# Nitrogen interstitials, with calculated maximum shift of a host atom and defect formation energy

Listed below are 14 nitrogen interstitials together with their maximum shift of a host atom and defect formation energy. The values come from SevenNet-0 calculations performed in SevenNet 0.13.0.

```
crystal,crystal structure,defect,max. shift of a host atom (Å),defect formation energy (eV)
Ta6O,C2/m,"N interstitial, cell of 29 atoms",0.149,-2.72
Nb15In,Pm-3m,"N interstitial, cell of 33 atoms",0.414,-2.01
Al,hcp,"N interstitial, −2.4% biaxial strain in the (0001) plane, cell of 37 atoms",0.169,-0.76
ZrCo2,cubic Laves,"N interstitial, cell of 25 atoms",0.450,-0.39
YB6,Pm-3m,"N interstitial, cell of 29 atoms",0.423,0.06
MnNi3,Cu3Au type,"N interstitial, cell of 33 atoms",0.096,0.66
MgHf2IN3,P4/mmm,"N interstitial, cell of 29 atoms",0.571,1.38
Pd,fcc,"N interstitial, cell of 28 atoms",0.091,1.41
Cu2Ir,CdI2 type,"N interstitial, −1.5% biaxial strain in the (0001) plane, cell of 28 atoms",0.204,1.68
TaNbC2,P4/mmm,"N interstitial, cell of 33 atoms",0.516,1.82
ZrC,rock salt,"N interstitial, cell of 33 atoms",0.553,2.12
Si3N4,I-43d,"N interstitial, cell of 29 atoms",0.675,4.43
YN,zinc blende,"N interstitial, cell of 33 atoms",1.054,4.53
BN,zinc blende,"N interstitial, cell of 33 atoms",0.594,9.03
```

In general, the defect formation energy rises with the maximum shift of a host atom, though not in every case. A case that does not fit is the comparison of the N interstitial in Nb15In (maximum shift of a host atom 0.414 Å, defect formation energy -2.01 eV) with the N interstitial in Pd (maximum shift of a host atom 0.091 Å, defect formation energy 1.41 eV), where the larger maximum shift of a host atom is accompanied by a lower defect formation energy. The defect formation energies range from -2.72 eV for the N interstitial in Ta6O to 9.03 eV for the N interstitial in BN. Each defect is neutral, and its energy is stated for atoms exchanged with the pure elements.